For this report, 17 crystals that contain indium were studied. Their band gaps, as calculated with r2SCAN in GPAW 26.7.0, are shown in the table. A separate method, LDA, was used to relax the crystal structures before these calculations were made. Unlike the other columns, the mean atomic mass was not calculated in the runs but simply worked out from the formula.

<table>
<tr><th>crystal</th><th>structure</th><th>mean atomic mass (u)</th><th>band gap (eV)</th></tr>
<tr><td>In2AsP</td><td>P-4m2</td><td>83.9</td><td>0.749</td></tr>
<tr><td>ScAl2InN4</td><td>P3m1</td><td>33.7</td><td>2.057</td></tr>
<tr><td>GaInN2</td><td>P-4m2</td><td>53.1</td><td>0.821</td></tr>
<tr><td>In3As2P</td><td>P3m1</td><td>87.5</td><td>0.468</td></tr>
<tr><td>Ga5InSb3As3</td><td>P3m1</td><td>87.8</td><td>0.000</td></tr>
<tr><td>InCuO2</td><td>P6_3/mmc</td><td>52.6</td><td>0.793</td></tr>
<tr><td>AlIn3B2As6</td><td>Cm</td><td>70.2</td><td>0.269</td></tr>
<tr><td>GaInN2</td><td>Pmn2_1</td><td>53.1</td><td>0.965</td></tr>
<tr><td>Al2GaInN4</td><td>P-42m</td><td>36.8</td><td>2.582</td></tr>
<tr><td>InIrBi</td><td>half-Heusler</td><td>172.0</td><td>0.000</td></tr>
<tr><td>Ga5InN6</td><td>P-3m1</td><td>45.6</td><td>1.192</td></tr>
<tr><td>GaInAsP</td><td>R3m</td><td>72.6</td><td>0.465</td></tr>
<tr><td>YInCu4</td><td>F-43m</td><td>76.3</td><td>0.000</td></tr>
<tr><td>GaIn3P4</td><td>P-43m</td><td>67.3</td><td>1.442</td></tr>
<tr><td>GaInO3</td><td>R32</td><td>46.5</td><td>2.498</td></tr>
<tr><td>ScInN2</td><td>Pmmn</td><td>46.9</td><td>2.243</td></tr>
<tr><td>GaIn5P6</td><td>Pm</td><td>69.1</td><td>1.225</td></tr>
</table>

On the whole, the band gap tends to be smaller where the mean atomic mass is higher. GaIn5P6 departs from this tendency: its mean atomic mass is higher than that of InCuO2 (69.1 u against 52.6 u), yet its band gap is larger (1.225 eV against 0.793 eV). The mean band gap is 0.390 eV for the 5 crystals that contain arsenic and 1.318 eV for the others.